### Computed density of states near the Fermi level and volume per atom for crystals of two elements

Calculated values, PBEsol in VASP: density of states near the Fermi level and volume per atom for 12 crystals of two elements, one row per crystal.

| crystal | structure | DOS within 0.2 eV of the Fermi level (states/eV per atom) | volume per atom (Å³) |
|---|---|---|---|
| Zr2Ti3 | R-3m | 1.86 | 18.6 |
| CoPt3 | Cu3Au type | 1.37 | 14.0 |
| TiPd | P2_1/m | 1.07 | 15.1 |
| TiP2 | P6/mmm | 0.77 | 14.1 |
| Ta2Cu3 | P4/nmm | 0.74 | 14.0 |
| Re2W3 | R-3m | 0.70 | 15.3 |
| NbSi2 | P6/mmm | 0.50 | 14.4 |
| NiS3 | Pmmm | 0.49 | 13.8 |
| Al5Hg | P-6m2 | 0.42 | 17.6 |
| NiRe3 | P6_3/mmc | 0.39 | 13.4 |
| AlNi | Pnma | 0.37 | 11.9 |
| PdBi2 | C2/m | 0.37 | 24.8 |

Sorting by the density of states near the Fermi level does not bring the volume per atom into any recognisable order. Taking only the 3 crystals that contain nickel, I get a mean volume per atom of 13.0 Å³. The others give 16.4 Å³.